The table contains 9 crystals that contain germanium. For each crystal it shows the mean nearest-neighbour distance and density of states near the Fermi level, calculated with PBEsol in GPAW 26.7.0.

| crystal | structure | mean nearest-neighbour distance (Å) | DOS within 0.2 eV of the Fermi level (states/eV per atom) |
|---|---|---|---|
| Si3Ge3SnC | Pm | 2.2042 | 0.171 |
| Ru6SiGe | R-3m | 2.4689 | 1.190 |
| GeSn | I2_12_12_1 | 2.5777 | 0.061 |
| LaMg2Ge2 | P-3m1 | 2.8016 | 0.537 |
| TaWGe4 | Cmmm | 2.7144 | 0.280 |
| HfNiSiGe | Pmn2_1 | 2.4381 | 0.326 |
| ScNbGe2 | Amm2 | 2.6772 | 0.580 |
| Mg2Ge | I4/mcm | 2.8374 | 0.395 |
| CoNiGe2 | P2_1 | 2.3900 | 0.509 |

Ru6SiGe has the highest density of states near the Fermi level, 1.190 states/eV per atom. GeSn has the lowest, 0.061 states/eV per atom. The density of states near the Fermi level does not follow the mean nearest-neighbour distance in any clear way for these crystals.